# Calculated formation energy and mean nearest-neighbour distance of crystals of space group P4mm that contain cobalt

Table contents: formation energy and mean nearest-neighbour distance of 11 crystals of space group P4mm that contain cobalt, from MACE-MPA-0 calculations performed with MACE.

```
crystal     formation energy (eV/atom)  mean nearest-neighbour distance (Å)
ZnCo3Au3Pd                       0.098                               2.6933
Co3NiPtRu5                       0.172                               2.5822
TiTaCo9Mo                       −0.176                               2.5339
TaAlCoCu                        −0.266                               2.5163
AlCoCuRu                        −0.093                               2.5075
Ti5Co11                         −0.233                               2.4989
FeCo2Ni3                        −0.004                               2.4808
CoPd2RuSi8                      −0.284                               2.4153
CoPt2RuSi8                      −0.396                               2.4134
CoNiRu2Si8                      −0.382                               2.3754
CoNi2RuSi8                      −0.395                               2.3441
```

In most cases the formation energy is higher where the mean nearest-neighbour distance is larger. TaAlCoCu deviates from this trend: its mean nearest-neighbour distance (2.5163 Å) exceeds that of FeCo2Ni3 (2.4808 Å), yet its formation energy (−0.266 eV/atom) is lower than that of FeCo2Ni3 (−0.004 eV/atom). The largest mean nearest-neighbour distance is found for ZnCo3Au3Pd, the smallest mean nearest-neighbour distance for CoNi2RuSi8.